We calculated band gap, effective hole mass, density and mean nearest-neighbour distance for 7 crystals that contain rubidium. All values come from PBE calculations carried out in the unnamed code.

```
crystal	structure	band gap (eV)	hole mass (mₑ)	density (g/cm³)	mean nearest-neighbour distance (Å)
RbLuTi2O6	Amm2	2.526	1.64	5.98	2.00
RbBr	rock salt	4.190	1.56	3.18	3.51
CsRbHgPdI6	P4/nmm	0.966	1.30	4.79	2.99
RbI	rock salt	3.776	1.24	3.36	3.74
RbKLa2S4	C2/m	2.685	0.82	3.63	3.02
Rb2Cd2I3Cl3	P-4m2	0.366	0.63	4.00	3.00
Cs2RbPb3I9	P-3m1	1.478	0.15	4.49	3.45
```

As a rule, though not without exceptions, the mean nearest-neighbour distance is smaller for crystals whose density is higher. A departure from this pattern is seen for RbI and RbBr. Their densities are 3.36 g/cm³ and 3.18 g/cm³, so RbI has the higher density, but the mean nearest-neighbour distances are 3.74 Å and 3.51 Å, so the mean nearest-neighbour distance of RbI is larger. The mean nearest-neighbour distance ranges from 2.00 Å for RbLuTi2O6 to 3.74 Å for RbI.

The band gaps obtained with PBE are usually somewhat smaller than the measured ones.